Worked example: linear thermal expansion coefficient at 300 K, lattice parameter c and minimum direct gap of crystals of space group R-3m that contain iodine

We start with a table of 7 crystals of space group R-3m that contain iodine. Its columns show the linear thermal expansion coefficient at 300 K, lattice parameter c and minimum direct gap, each calculated with VASP 6.6.1 at the PBEsol level.

```
crystal,linear thermal expansion at 300 K (×10⁻⁶/K),c (Å),minimum direct gap (eV)
Ba2CuIO2,12,30.29,2.151
Ba2PI,17,24.56,1.124
Sr2PI,18,23.19,1.532
Sr2IN,17,23.07,1.839
Ca2AsI,20,22.05,1.682
Ca2PI,18,21.99,1.755
Mg2PI,21,20.30,1.419
```

The largest linear thermal expansion coefficient at 300 K in this table is that of Mg2PI, 21 ×10⁻⁶/K, while the smallest is that of Ba2CuIO2, 12 ×10⁻⁶/K. Broadly speaking, where the linear thermal expansion coefficient at 300 K is larger, the lattice parameter c is smaller. Not every pair follows this. The lattice parameter c of Sr2PI (23.19 Å) is larger than that of Sr2IN (23.07 Å), even though Sr2PI has a larger linear thermal expansion coefficient at 300 K, 18 ×10⁻⁶/K against 17 ×10⁻⁶/K.